The table below lists the mean nearest-neighbour distance, formation energy and lattice parameter c of 12 crystals of space group P-6, calculated with LDA in SIESTA.

```
crystal	mean nearest-neighbour distance (Å)	formation energy (eV/atom)	c (Å)
TaNbN2	2.074	-1.82	5.7358
TaVN2	1.989	-1.76	5.5425
ZrTa2Nb2MoN6	2.061	-1.71	5.7828
Mg4AsBr4Cl	2.561	-1.56	5.3456
Ta2Nb2VMoN6	2.040	-1.55	5.6631
Na3Sc3Ga2N6	2.008	-1.00	4.4653
Ba3Na3BiP2	3.126	-0.88	4.7306
Y3Al3NiPd2	2.687	-0.80	3.8303
Ti3Co3SiGe2	2.378	-0.76	3.7076
Y3Al3Ni2Pd	2.652	-0.73	3.8691
Na3Al3Ga2N6	1.930	-0.56	4.2004
Na3Ga2Tl3N6	2.051	0.10	4.6683
```

- The largest lattice parameter c in the table belongs to ZrTa2Nb2MoN6 (5.7828 Å), the smallest to Ti3Co3SiGe2 (3.7076 Å).
- Where lattice parameter c is larger, formation energy is usually lower.
- Against the tendency, Na3Ga2Tl3N6 shows a larger lattice parameter c than Y3Al3NiPd2 (4.6683 Å vs. 3.8303 Å), while its formation energy is higher (0.10 eV/atom vs. −0.80 eV/atom).
- Mean lattice parameter c: 5.6810 Å for the 4 crystals that contain tantalum, 4.3521 Å for all others.
- Similar lattice parameter c does not guarantee similar formation energy: Ba3Na3BiP2 (4.7306 Å, −0.88 eV/atom) and Na3Ga2Tl3N6 (4.6683 Å, 0.10 eV/atom) are a case in point.